For 14 molybdenum vacancies, the outward shift of the neighbours and density of states near the Fermi level listed here were obtained from calculations with PBEsol, carried out in Quantum ESPRESSO.

```
crystal    crystal structure                                                                  defect  mean outward shift of neighbours (Å)  DOS within 0.4 eV of the Fermi level (states/eV per atom)
Ta2Mo2CN3               P3m1                              Mo vacancy (site 1 of 2), cell of 31 atoms                                 0.083                                                       0.40
Nb2Mo2CN3               P3m1                              Mo vacancy (next to 6 N), cell of 31 atoms                                 0.079                                                       0.36
TaMoN2                 P-6m2                                            Mo vacancy, cell of 35 atoms                                 0.054                                                       0.21
TiMoN2              P6_3/mmc                                            Mo vacancy, cell of 31 atoms                                 0.049                                                       0.59
WMoN2               P6_3/mmc                                            Mo vacancy, cell of 31 atoms                                 0.020                                                       0.37
MoN                 P6_3/mmc                              Mo vacancy (site 2 of 2), cell of 31 atoms                                 0.005                                                       0.40
WMo3N4                 P-6m2                              Mo vacancy (site 2 of 2), cell of 31 atoms                                 0.003                                                       0.38
AlMo3                  Pm-3n                                            Mo vacancy, cell of 31 atoms                                -0.009                                                       0.56
ReMo3                 P4/mmm                             Mo vacancy (next to 8 Mo), cell of 31 atoms                                -0.021                                                       0.82
TaMo                    R-3m                    Mo vacancy (next to 6 Mo and 2 Ta), cell of 31 atoms                                -0.028                                                       0.83
RuMo                 WC type  Mo vacancy, +1.6% biaxial strain in the (0001) plane, cell of 35 atoms                                -0.029                                                       1.05
MoP                  WC type  Mo vacancy, +2.4% biaxial strain in the (0001) plane, cell of 35 atoms                                -0.036                                                       0.44
Mo3Si                  Pm-3n                                            Mo vacancy, cell of 31 atoms                                -0.040                                                       0.51
ZrMo2            cubic Laves                                            Mo vacancy, cell of 23 atoms                                -0.110                                                       0.86
```

At the upper end of the range in density of states near the Fermi level stands the Mo vacancy in RuMo, with 1.05 states/eV per atom. At the lower end stands the Mo vacancy in TaMoN2, with 0.21 states/eV per atom. In general, a higher density of states near the Fermi level is accompanied by a smaller outward shift of the neighbours, though the relation is not strict.

Compare the Mo vacancy in TiMoN2 and the Mo vacancy in WMo3N4: the density of states near the Fermi level is higher for the Mo vacancy in TiMoN2 (0.59 states/eV per atom against 0.38 states/eV per atom), whereas the outward shift of the neighbours of the Mo vacancy in TiMoN2 is larger (0.049 Å against 0.003 Å). This does not follow the tendency. The same irregularity appears in the comparison of the Mo vacancy in ReMo3 with the Mo vacancy in MoP. Here the density of states near the Fermi level of the Mo vacancy in ReMo3 (0.82 states/eV per atom) is higher than that of the Mo vacancy in MoP (0.44 states/eV per atom), and yet the outward shift of the neighbours of the Mo vacancy in ReMo3 is larger, -0.021 Å against -0.036 Å.